Table of Poisson's ratio and elastic constant C13 for crystals of three elements

For 16 crystals of three elements, PET-MAD-S 1.6 calculations in UPET yield the Poisson's ratio and elastic constant C13 shown in the table.

```
crystal    structure  Poisson's ratio  C13 (GPa)
TiMoN2          P3m1             0.43      179.6
TaCu3S4        I-42m             0.39       73.3
ZrSi2C3       P6_3mc             0.35       77.3
Mg6Se5S         P3m1             0.34       35.1
ScAlN2         P-4m2             0.32      139.9
Nb2PbO6        P-31m             0.32       56.9
Zr2RuB      P6_3/mmc             0.31      105.1
Zn5Cd2Te7        R3m             0.30       25.6
Mg4V2O9        P-3c1             0.29       79.2
Ti3W2Si3    P6_3/mcm             0.26       62.6
CsZnBi        P4/nmm             0.24       10.1
Ti6CN5         P-3m1             0.24      163.7
Ge3TeS2        P-3m1             0.23       40.2
Ta2AlC          R-3m             0.23       96.0
Zr5C2N3         R-3m             0.21      128.3
TiAl6W        P4/mmm             0.20       41.3
```

TiMoN2 has the highest elastic constant C13 in the table, at 179.6 GPa, and CsZnBi the lowest, at 10.1 GPa. In this set the Poisson's ratio does not follow the elastic constant C13 in any clear way. Crystals that contain nitrogen, 4 in all, average 152.9 GPa in elastic constant C13, against 58.6 GPa for the remainder.